This table contains calculated values of outward shift of the neighbours, defect formation energy and density of states near the Fermi level for 9 point defects in crystals that contain selenium. The calculations used PBE+D3(BJ) and were carried out in VASP.

| crystal | crystal structure | defect | mean outward shift of neighbours (Å) | defect formation energy (eV) | DOS within 0.4 eV of the Fermi level (states/eV per atom) |
|---|---|---|---|---|---|
| TaW3Se8 | P-6m2 | Se vacancy (site 2 of 4), cell of 35 atoms | −0.072 | 3.4 | 0.22 |
| NbMo3Se8 | Pmm2 | Se vacancy (site 3 of 4), cell of 23 atoms | −0.034 | 3.3 | 0.38 |
| Sn2TeSeS2 | P3m1 | Sn-on-Te antisite, −0.75% biaxial strain in the (0001) plane, cell of 24 atoms | −0.015 | −0.2 | 0.33 |
| NbMoSe2S2 | P3m1 | S vacancy (next to 3 Mo), cell of 23 atoms | −0.013 | 3.6 | 0.47 |
| ZrHfTe2Se2 | P2/m | Zr-on-Hf antisite, cell of 24 atoms | 0.020 | −0.1 | 0.25 |
| NbWSe2S2 | P-6m2 | Nb-on-W antisite, cell of 24 atoms | 0.029 | −1.0 | 0.49 |
| Pt3Se5S | P3m1 | Se-on-S antisite, cell of 36 atoms | 0.040 | 0.0 | 0.25 |
| HfTiTe2Se2 | P3m1 | Te-on-Se antisite (next to 3 Ti), cell of 24 atoms | 0.081 | 0.7 | 0.35 |
| ZrTeSe | P3m1 | Se vacancy, cell of 26 atoms | 0.292 | 3.5 | 0.38 |

Defect formation energy ranges from −1.0 eV for the Nb-on-W antisite in NbWSe2S2 to 3.6 eV for the S vacancy in NbMoSe2S2. From these data, no systematic connection between density of states near the Fermi level and defect formation energy can be stated. Conditions: neutral defects. Reference for exchanged atoms: the pure elements.